### Table of effective electron mass and band gap for crystals that contain magnesium

I ran LDA calculations in CP2K for 9 crystals that contain magnesium. The table gives their effective electron mass and band gap. I took structures that had already been relaxed with HSE06. The mean atomic mass was not calculated. It is read off from the formula of each crystal.

| crystal | structure | mean atomic mass (u) | electron mass (mₑ) | band gap (eV) |
|---|---|---|---|---|
| Mg2CdSeS2 | Cmc2_1 | 51 | 0.187 | 1.999 |
| MgSiAs2 | I-42d | 51 | 0.340 | 1.435 |
| MgZn3C4N8 | R-3m | 24 | 0.610 | 1.954 |
| MgSiSbAs | P-4 | 62 | 0.134 | 1.052 |
| MgSiSb2 | I-42d | 74 | 0.079 | 0.916 |
| MgHgTe2 | I-42d | 120 | 0.063 | 0.654 |
| Mg3ZnC4N8 | R-3m | 19 | 0.617 | 2.417 |
| MgSiSbAs | I2_12_12_1 | 62 | 0.107 | 0.731 |
| MgVO3 | Cmcm | 25 | 2.038 | 0.673 |

Crystals with a higher mean atomic mass mostly have a smaller band gap. It is a tendency, not a strict rule. MgSiSbAs (P-4) and MgVO3 go against this. MgSiSbAs (P-4) has the higher mean atomic mass, 62 u against 25 u. Yet its band gap is larger, 1.052 eV against 0.673 eV. For band gap, Mg3ZnC4N8 is at the top with 2.417 eV. MgHgTe2 is at the bottom with 0.654 eV.